# Crystals of three elements compared by volume per atom and elastic constant C33

Each row is one of 7 crystals of three elements. The columns give volume per atom and elastic constant C33. Every value was calculated with PBE, using the unnamed code.

| crystal | structure | volume per atom (Å³) | C33 (GPa) |
|---|---|---|---|
| NbMoN2 | P-3m1 | 10.5 | 758.5 |
| WSiGe | I4mm | 14.5 | 414.3 |
| Hf2GeN4 | I-42d | 13.0 | 257.7 |
| CeSnO4 | I4_1/amd | 15.5 | 247.1 |
| GeSn3C2 | I-4m2 | 20.3 | 120.2 |
| Cd3TeS2 | I-4m2 | 29.1 | 55.9 |
| Li3SI | R3 | 21.2 | 46.1 |

The trend is negative. A larger volume per atom usually comes with a lower elastic constant C33. The trend fails for WSiGe and Hf2GeN4. By volume per atom, WSiGe is ahead: 14.5 Å³ against 13.0 Å³. By elastic constant C33, the result is higher for WSiGe: 414.3 GPa against 257.7 GPa. No crystal here exceeds NbMoN2 in elastic constant C33, at 758.5 GPa. None falls below Li3SI, at 46.1 GPa.